**Overview of Young's modulus, maximum zone-centre phonon frequency without LO shift and elastic constant C11 in crystals that contain selenium**

All 19 crystals that contain selenium in the table were calculated in GPAW with PBEsol, and the Young's modulus, maximum zone-centre phonon frequency without LO shift and elastic constant C11 given are the resulting values.

```
crystal        structure  Young's modulus (GPa)  max. phonon at Γ, no LO shift (cm⁻¹)  C11 (GPa)
ZrPbSeO2          P4/mmm                 137.71                                   395      298.2
Mg2AlCuSe4         I-42m                  52.46                                   344       73.0
MgCdSeS              R3m                 100.02                                   338      128.5
Zn4Te2SeS           P3m1                  68.25                                   310       94.9
ZnCd2SeS2           P3m1                  55.62                                   302       95.5
MgZnSe2              R3m                  53.28                                   294       87.0
Sc2Se3             P-3m1                  28.16                                   292       95.4
Na3AsSe4           I-43m                  20.40                                   280       38.2
Mg3Ag2Se4          P-43m                  34.88                                   280       64.4
ScGeSe2I           I-4m2                  36.50                                   273       52.2
Ge3SeS2            P-3m1                 124.84                                   253      135.4
ScSnSe2I           I-4m2                  33.52                                   250       52.8
Zn2TeSe              R3m                  68.05                                   213       97.7
ZnHgSe2             P3m1                  50.28                                   209       77.4
ZnCdSe2            P-4m2                  56.12                                   204       91.8
Cd2TeSe             P3m1                  39.41                                   176       66.5
SrSe           rock salt                  72.30                                   137      107.7
CdPbSe2           P4/mmm                  70.73                                   128       94.1
CsKSe       half-Heusler                  13.98                                   101       26.0
```

- The elastic constant C11 and the Young's modulus go roughly together in this table, in that a higher elastic constant C11 usually comes with a higher Young's modulus.
- This does not hold for Sc2Se3 and Mg2AlCuSe4. The elastic constant C11 of Sc2Se3 is higher (95.4 GPa against 73.0 GPa), but its Young's modulus of 28.16 GPa is lower than the 52.46 GPa of Mg2AlCuSe4.
- The same happens with ZnCd2SeS2 and CdPbSe2: ZnCd2SeS2 has the higher elastic constant C11 (95.5 GPa vs 94.1 GPa), while its Young's modulus (55.62 GPa) is lower than that of CdPbSe2 (70.73 GPa).
- The elastic constant C11 is highest for ZrPbSeO2 and lowest for CsKSe, at 298.2 GPa and 26.0 GPa respectively.